The following table holds calculated values. It gives the distance to the site's neighbours, change in volume per atom and maximum gap near the Fermi level for 8 arsenic-doped crystals. The calculations used r2SCAN+rVV10 in the unnamed code.

| crystal | crystal structure | defect | mean distance to neighbours (Å) | change in volume (%) | max. gap near the Fermi level (eV) |
|---|---|---|---|---|---|
| MgO | rock salt | As-doped, cell of 54 atoms | 2.2557 | 2.3 | 3.573 |
| Sn3F8 | P2_1/c | As-doped, cell of 44 atoms | 2.1310 | 0.1 | 1.373 |
| SnS2 | CdI2 type | As-doped, cell of 27 atoms | 2.5115 | -1.3 | 0.948 |
| GaAlSb2 | I-42d | As-doped, cell of 32 atoms | 2.5051 | -1.5 | 0.942 |
| PbSbS2Br | C2/m | As-doped, cell of 30 atoms | 2.8167 | 0.2 | 0.918 |
| W2SeS3 | P-3m1 | As-doped, cell of 36 atoms | 2.5325 | -0.6 | 0.683 |
| WMoSe2S2 | P-6m2 | As-doped, cell of 24 atoms | 2.5328 | -0.2 | 0.677 |
| GaCuSe2 | I-42d | As-doped, cell of 32 atoms | 2.5955 | 1.5 | 0.642 |

- The table shows a tendency. The maximum gap near the Fermi level mostly falls as the distance to the site's neighbours grows.
- As-doped PbSbS2Br and As-doped WMoSe2S2 go against this tendency. The distance to the site's neighbours of As-doped PbSbS2Br is larger, at 2.8167 Å against 2.5328 Å. Yet its maximum gap near the Fermi level is larger, at 0.918 eV against 0.677 eV.
- The mean distance to the site's neighbours is 2.5984 Å for the 4 crystals that contain sulfur. It is 2.3718 Å for all other crystals.